Calculated maximum shift of a host atom, defect formation energy and outward shift of the neighbours across point defects in crystals that contain cadmium

We compute the maximum shift of a host atom, defect formation energy and outward shift of the neighbours of 8 point defects in crystals that contain cadmium with PBEsol, using VASP, and collect the results in the table.

```
crystal     crystal structure                                             defect  max. shift of a host atom (Å)  defect formation energy (eV)  mean outward shift of neighbours (Å)
Cd2MoSiO7                  Cm          O vacancy (site 5 of 5), cell of 32 atoms                          0.374                          4.18                                 -0.06
CdPt3              Cu3Au type                       Pt vacancy, cell of 31 atoms                          0.156                          1.26                                 -0.04
Cd6SeS5                    Cm         Cd vacancy (site 3 of 6), cell of 23 atoms                          0.218                          3.82                                 -0.11
Cd5Te2SeS2                R3m          S vacancy (site 1 of 2), cell of 29 atoms                          0.773                          2.73                                 -0.17
Zn2CdO3                    Cm  Cd-on-Zn antisite (site 2 of 4), cell of 36 atoms                          0.210                          1.04                                  0.19
Mg2Cd3Ag3               P-6m2  Ag-on-Mg antisite (site 2 of 2), cell of 24 atoms                          0.041                          0.41                                 -0.01
MgCd2S3                  P3m1                       Mg vacancy, cell of 23 atoms                          0.168                          5.76                                  0.01
Zn6CdHgS8                P3m1          S vacancy (site 4 of 8), cell of 47 atoms                          0.700                          3.74                                 -0.14
```

Crystals with a larger maximum shift of a host atom mostly have a smaller outward shift of the neighbours. The Cd-on-Zn antisite in Zn2CdO3 and the Pt vacancy in CdPt3 run against this tendency: the Cd-on-Zn antisite in Zn2CdO3 has the larger maximum shift of a host atom of the two (0.210 Å against 0.156 Å), yet its outward shift of the neighbours, 0.19 Å, is larger than that of the Pt vacancy in CdPt3, -0.04 Å. Averaged over the 4 crystals that contain sulfur, the maximum shift of a host atom comes to 0.465 Å, against 0.195 Å for the rest.

Each defect is neutral, and its energy counts atoms exchanged with the pure elements.